In the table that follows, 11 crystals with the Heusler structure are listed together with their Fermi velocity, transverse speed of sound, lattice parameter a and longitudinal speed of sound, as calculated with r2SCAN in the unnamed code.

| crystal | mean Fermi velocity (×10⁵ m/s) | transverse speed of sound (km/s) | a (Å) | longitudinal speed of sound (km/s) |
|---|---|---|---|---|
| V2CrFe | 3.466 | 4.03 | 5.730 | 7.4 |
| Al2CoCu | 5.613 | 3.52 | 5.777 | 6.6 |
| TiAlRu2 | 3.417 | 3.49 | 6.053 | 6.6 |
| AlRu2Mo | 2.556 | 3.19 | 6.080 | 6.4 |
| TaWMo2 | 7.521 | 2.90 | 6.371 | 5.5 |
| InFeCo2 | 3.611 | 2.86 | 5.941 | 5.4 |
| LiSc2Co | 3.887 | 2.52 | 6.414 | 5.3 |
| LiSc2Rh | 4.128 | 2.42 | 6.544 | 5.2 |
| TaNb2W | 6.313 | 2.05 | 6.523 | 4.7 |
| Ac2ZnSn | 4.053 | 1.49 | 8.034 | 2.9 |
| VRuGe2 | 6.417 | 1.35 | 6.105 | 4.7 |

Among the crystals listed, V2CrFe has the highest transverse speed of sound, at 4.03 km/s, whereas the lowest transverse speed of sound, 1.35 km/s, belongs to VRuGe2. Crystals with a higher transverse speed of sound tend to have a higher longitudinal speed of sound as well. Comparison of Ac2ZnSn with VRuGe2 shows a departure from this pattern. The transverse speed of sound of Ac2ZnSn is higher (1.49 km/s compared with 1.35 km/s), whereas its longitudinal speed of sound is lower (2.9 km/s compared with 4.7 km/s). Of the crystals listed, 3 contain aluminium. Their mean transverse speed of sound is 3.40 km/s, against 2.45 km/s for the others.